Overview of bulk modulus, shear modulus and formation energy for crystals of four elements

The table below gives the bulk modulus, shear modulus and formation energy of 16 crystals of four elements, all calculated with PET-MAD-S 1.6 in UPET 0.3.1.

```
crystal              bulk modulus (GPa)  shear modulus (GPa)  formation energy (eV/atom)
Ga4Te2SeS3 (Cm)                   29.18                20.96                       -0.70
Sr2LiInSb2 (Pmn2_1)               30.93                15.94                       -0.89
BaMgBr2F2 (Cm)                    37.61                16.44                       -3.10
Rb2CdPbF6 (P4/mmm)                49.95                17.93                       -2.69
AlGa5In2As8 (I-4m2)               61.21                35.84                       -0.43
CuPbPF (P4/mmm)                   63.90                28.84                       -0.67
Zn3Hg2SeS4 (Imm2)                 64.17                21.49                       -0.67
ZnGeAsP (R3m)                     65.13                39.83                       -0.23
TiSi2Ge4Sn (P222_1)               65.36                20.72                        0.18
CaZrAg2Pb2 (P-62m)                68.37                24.70                       -0.27
CsZrCuN2 (P-4m2)                  74.84                26.26                       -0.71
Li4Cu3Au3Ge2 (Cm)                 77.61                30.62                       -0.23
InCuAuSn (P3m1)                   80.40                18.34                       -0.11
Al3AsPN (Imm2)                   101.20                60.04                       -0.69
Hf2TaNbV8 (R3m)                  130.87                49.01                       -0.01
HfSi4GeN8 (P1)                   208.62                92.69                       -1.02
```

HfSi4GeN8 has the highest bulk modulus in the table, at 208.62 GPa, and Ga4Te2SeS3 the lowest, at 29.18 GPa. There is a general tendency for the shear modulus to be higher where the bulk modulus is higher.

InCuAuSn has a higher bulk modulus than AlGa5In2As8 (80.40 GPa against 61.21 GPa), but its shear modulus, 18.34 GPa, is lower than that of AlGa5In2As8, 35.84 GPa. Split the table into the 3 crystals that contain nitrogen and the rest, and the mean bulk modulus is 128.22 GPa in the first group and 63.44 GPa in the second.

Whether all of these crystals can be made is not something calculations like these can settle. Some of them exist only on paper.